# Calculated densities of states near the Fermi level for crystals of space group P6_3/mmc

Calculated with PBE in VASP 6.6.1, the densities of states near the Fermi level of 9 crystals of space group P6_3/mmc are collected in the table below. Structures come from a prior relaxation with PBEsol. The mean atomic mass column is derived from each formula rather than computed.

```
crystal,mean atomic mass (u),DOS within 0.2 eV of the Fermi level (states/eV per atom)
NiPd3,94.5,1.86
Mn3Ir,89.3,1.08
Fe3Re,88.4,1.00
MnCoSn,77.5,0.77
Ni2Ge,63.3,0.59
CsScBr3,83.5,0.44
Li3Ni,19.9,0.34
YAl3,42.5,0.34
NiMoP2,54.1,0.28
```

The density of states near the Fermi level and the mean atomic mass mostly rise together across the table. Compare Li3Ni with NiMoP2: the density of states near the Fermi level is 0.34 states/eV per atom against 0.28 states/eV per atom, while the mean atomic mass is 19.9 u against 54.1 u, so Li3Ni has the lower mean atomic mass despite the higher density of states near the Fermi level. At 1.86 states/eV per atom, the density of states near the Fermi level of NiPd3 is the highest in the set, and at 0.28 states/eV per atom, that of NiMoP2 is the lowest.